The mean nearest-neighbour distance and electron affinity reported here for 12 films with (11-20) faces are calculated values. I obtained them with PBE, as implemented in the unnamed code, and list them in the table.

```
crystal            crystal structure    film  mean nearest-neighbour distance (Å)  electron affinity (eV)
BP(11-20)                       R-3m   9.7 Å                                1.825                     4.9
MgGeN2(11-20)                   P3m1   9.7 Å                                1.870                     4.1
Si2GeC(11-20)                   P3m1   3.5 Å                                1.933                     4.4
AlGaIn2N4(11-20)                P3m1   5.1 Å                                1.937                     4.6
LaAgO2(11-20)               P6_3/mmc   9.6 Å                                2.116                     1.8
YScInN3(11-20)                  P3m1   8.4 Å                                2.193                     2.8
MgS2(11-20)                     R-3m   4.0 Å                                2.220                     4.0
Ga3InP4(11-20)                  P3m1   9.9 Å                                2.382                     3.9
Mg3HgSeS3(11-20)                P3m1  10.3 Å                                2.453                     4.0
BaCaGa4P4(11-20)               P-3m1   7.9 Å                                2.465                     3.1
Mg2Hg2SeS3(11-20)                R3m  10.5 Å                                2.474                     4.5
CdPbTe2(11-20)                  R-3m   6.7 Å                                2.938                     4.5
```

In this set, the electron affinity is largest for BP(11-20) and smallest for LaAgO2(11-20), at 4.9 eV and 1.8 eV respectively. Knowing the mean nearest-neighbour distance of a crystal here gives no clear indication of its electron affinity.